Films that contain carbon: electron affinity, band gap and ionisation energy

This memo covers 13 films that contain carbon. Their electron affinity, band gap and ionisation energy were calculated with SIESTA 5.4.2 using PBEsol, and the results are tabulated below. The geometries used here are those obtained from an earlier relaxation with PBE.

```json
[
  {"crystal": "LiBC(11-20)", "crystal structure": "P6_3/mmc", "film": "6.9 Å", "electron affinity (eV)": 3.40, "band gap (eV)": 1.0, "ionisation energy (eV)": 4.44},
  {"crystal": "TiC(110)", "crystal structure": "zinc blende", "film": "10.0 Å", "electron affinity (eV)": 3.00, "band gap (eV)": 0.2, "ionisation energy (eV)": 3.23},
  {"crystal": "NbGaC2(10-10)", "crystal structure": "P6_3mc", "film": "8.9 Å", "electron affinity (eV)": 2.96, "band gap (eV)": 0.1, "ionisation energy (eV)": 3.10},
  {"crystal": "Si6GeC(11-20)", "crystal structure": "P3m1", "film": "9.2 Å", "electron affinity (eV)": 4.46, "band gap (eV)": 0.4, "ionisation energy (eV)": 4.85},
  {"crystal": "Si2C(100)", "crystal structure": "Imm2", "film": "6.5 Å", "electron affinity (eV)": 4.82, "band gap (eV)": 0.3, "ionisation energy (eV)": 5.10},
  {"crystal": "SnGeSiC(11-20)", "crystal structure": "R3m", "film": "3.8 Å", "electron affinity (eV)": 4.01, "band gap (eV)": 0.8, "ionisation energy (eV)": 4.83},
  {"crystal": "Al4C3(10-11)", "crystal structure": "R-3m", "film": "14.4 Å", "electron affinity (eV)": 2.95, "band gap (eV)": 1.3, "ionisation energy (eV)": 4.23},
  {"crystal": "Ge3C(11-20)", "crystal structure": "P6_3mc", "film": "3.7 Å", "electron affinity (eV)": 3.96, "band gap (eV)": 0.2, "ionisation energy (eV)": 4.13},
  {"crystal": "Ca4TeCI2(010)", "crystal structure": "C2/m", "film": "4.2 Å", "electron affinity (eV)": 1.57, "band gap (eV)": 1.5, "ionisation energy (eV)": 3.03},
  {"crystal": "ZrSiC2(11-20)", "crystal structure": "R3m", "film": "6.6 Å", "electron affinity (eV)": 2.64, "band gap (eV)": 0.7, "ionisation energy (eV)": 3.32},
  {"crystal": "Si2GeSnC2(010)", "crystal structure": "Cm", "film": "3.5 Å", "electron affinity (eV)": 3.73, "band gap (eV)": 1.2, "ionisation energy (eV)": 4.95},
  {"crystal": "Si2Ge2SnC(100)", "crystal structure": "Imm2", "film": "3.8 Å", "electron affinity (eV)": 4.05, "band gap (eV)": 0.8, "ionisation energy (eV)": 4.86},
  {"crystal": "SiSnC2(11-20)", "crystal structure": "P3m1", "film": "6.7 Å", "electron affinity (eV)": 4.27, "band gap (eV)": 0.7, "ionisation energy (eV)": 4.99}
]
```

There is a general tendency for the ionisation energy to be higher where the electron affinity is larger. TiC(110) and Al4C3(10-11) are an exception: the electron affinity of TiC(110) is larger (3.00 eV against 2.95 eV), but its ionisation energy of 3.23 eV is lower than that of Al4C3(10-11) (4.23 eV). The comparison of NbGaC2(10-10) with ZrSiC2(11-20) also runs counter to the pattern. The electron affinity is larger for NbGaC2(10-10) (2.96 eV against 2.64 eV), whereas the ionisation energy of NbGaC2(10-10) is lower (3.10 eV against 3.32 eV). At the top of the range for electron affinity is Si2C(100), with 4.82 eV. At the bottom is Ca4TeCI2(010), with 1.57 eV.